Selected crystals of three elements: calculated minimum direct gap, effective electron mass and effective hole mass

For each of 9 crystals of three elements, the table gives the minimum direct gap, effective electron mass and effective hole mass as calculated with PBEsol+D3(BJ) in SIESTA. The geometries were taken from a prior relaxation with r2SCAN.

| crystal | minimum direct gap (eV) | electron mass (mₑ) | hole mass (mₑ) |
|---|---|---|---|
| Ga5As4P (Cm) | 0.79 | 0.046 | 0.11 |
| AlIn3N4 (Pm) | 0.46 | 0.080 | 0.20 |
| Cd4HgS5 (R3m) | 0.64 | 0.082 | 0.24 |
| NaInTe2 (I4/mcm) | 0.75 | 0.237 | 0.48 |
| ZnGeN2 (Pna2_1) | 1.96 | 0.180 | 0.51 |
| Si7SnC8 (P3m1) | 2.46 | 0.380 | 0.59 |
| Na3SbS4 (I-43m) | 1.86 | 0.722 | 0.95 |
| Si2SnN4 (P2_1/m) | 2.46 | 0.435 | 1.18 |
| MgSiO3 (R3c) | 5.52 | 0.432 | 1.77 |

No crystal in the table exceeds MgSiO3 in minimum direct gap (5.52 eV), and none falls below AlIn3N4 (0.46 eV). Crystals with a larger minimum direct gap tend to have a larger effective hole mass. The trend does not hold for Ga5As4P relative to Cd4HgS5: minimum direct gap 0.79 eV against 0.64 eV, effective hole mass 0.11 mₑ against 0.24 mₑ. The crystal with the larger minimum direct gap thus has the smaller effective hole mass. Averaged over the 3 crystals that contain silicon, the minimum direct gap is 3.48 eV. The average over the others is 1.08 eV.